Calculated ionisation energy, band gap and electron affinity for films that contain oxygen

Listed here are 8 films that contain oxygen with their ionisation energy, band gap and electron affinity. These are calculated values, obtained with PBE+D3 in CP2K, not measurements. Before these calculations, the structures had been relaxed with another method, PBEsol.

| crystal | crystal structure | film | ionisation energy (eV) | band gap (eV) | electron affinity (eV) |
|---|---|---|---|---|---|
| CdO(11-20) | wurtzite | 3.6 Å | 6.0 | 1.32 | 4.694 |
| La2O3(0001) | P-3m1 | 12.1 Å | 5.5 | 4.08 | 1.406 |
| CdSnO3(0001) | R-3 | 10.0 Å | 6.5 | 1.73 | 4.815 |
| Si2As2O(010) | Cmc2_1 | 12.6 Å | 5.1 | 0.54 | 4.571 |
| Al2O3(0001) | R-3c | 4.3 Å | 5.6 | 3.52 | 2.130 |
| GeO2(100) | rutile | 11.1 Å | 8.3 | 1.99 | 6.353 |
| In2O3(0001) | R-3c | 7.3 Å | 6.8 | 1.69 | 5.117 |
| SnPbOF2(100) | Pmmn | 11.9 Å | 5.9 | 2.53 | 3.351 |

The ionisation energy and the electron affinity tend to go together here. Where the ionisation energy is higher, the electron affinity is mostly larger as well. Compare Al2O3(0001) with Si2As2O(010): the ionisation energy of Al2O3(0001) is higher (5.6 eV against 5.1 eV), while its electron affinity is smaller (2.130 eV against 4.571 eV). This runs against the tendency. The ionisation energy ranges from 5.1 eV for Si2As2O(010) to 8.3 eV for GeO2(100).